### Band gap and electron affinity across films that contain germanium

Here are band gap and electron affinity for 8 films that contain germanium. All values come from PBE calculations run in GPAW.

| crystal | crystal structure | film | band gap (eV) | electron affinity (eV) |
|---|---|---|---|---|
| Si5Ge(100) | I-4m2 | 3.9 Å, H-capped | 2.09 | 2.99 |
| Ge2Sn(11-20) | P-3m1 | 4.3 Å, H-capped | 1.53 | 3.45 |
| Si3Ge(100) | C2 | 6.8 Å, H-capped | 0.60 | 3.76 |
| GeSn(100) | Pmm2 | 11.0 Å, H-capped | 0.30 | 4.16 |
| Si5Ge2C(100) | I-4 | 13.2 Å | 0.43 | 4.42 |
| SiGe2(001) | Cmcm | 16.4 Å, H-capped | 0.28 | 4.02 |
| Ge3Sn(11-20) | R3m | 10.6 Å, H-capped | 0.42 | 4.02 |
| SiGe2Sn(11-20) | P3m1 | 4.2 Å, H-capped | 2.39 | 3.00 |

The electron affinity of Si5Ge2C(100) is largest in the table at 4.42 eV, while that of Si5Ge(100) is smallest at 2.99 eV. On the whole, crystals with a larger band gap have a smaller electron affinity, though not every pair follows this. Compare Si5Ge2C(100) with SiGe2(001): band gap is 0.43 eV and 0.28 eV, electron affinity is 4.42 eV and 4.02 eV. So Si5Ge2C(100) has the larger band gap but the larger electron affinity.